**Table of maximum shift of a host atom, gap between filled and empty levels and outward shift of the neighbours for point defects in crystals that contain magnesium**

For 9 point defects in crystals that contain magnesium, the maximum shift of a host atom, gap between filled and empty levels and outward shift of the neighbours were calculated at the PBEsol level using the unnamed plane-wave code. The results are collected in the following table.

```
crystal	crystal structure	defect	max. shift of a host atom (Å)	gap between filled and empty levels (eV)	mean outward shift of neighbours (Å)
Mg4Si2GeSnN8	P1	Ge-on-Si antisite (site 1 of 2), cell of 32 atoms	0.11	2.7	0.1
MgGaInO4	R3m	In-on-Ga antisite, cell of 28 atoms	0.13	2.0	0.1
MgZnCd2S4	Pm	Cd-on-Zn antisite, cell of 32 atoms	0.17	1.7	0.2
MgZn6Te7	R3m	Zn vacancy (site 6 of 6), cell of 41 atoms	0.22	0.0	-0.2
MgZn4Te5	R3m	Zn vacancy (site 1 of 4), cell of 29 atoms	0.22	0.0	-0.2
MgIn2O4	spinel	O vacancy, cell of 27 atoms	0.26	0.9	0.0
Mg3Sb2	P-3m1	Sb vacancy, cell of 44 atoms	0.44	0.0	-0.1
NaMgBO3	C2/c	B vacancy, cell of 35 atoms	0.56	0.3	0.0
MgAl2H8	–	Al vacancy, sheet, cell of 43 atoms	0.86	1.4	-0.5
```

In general, the larger the outward shift of the neighbours, the larger the gap between filled and empty levels, although the trend is not strict. The trend does not hold for every pair. The Sb vacancy in Mg3Sb2 has the larger outward shift of the neighbours (-0.1 Å against -0.5 Å), yet its gap between filled and empty levels is smaller than that of the Al vacancy in MgAl2H8 (0.0 eV against 1.4 eV).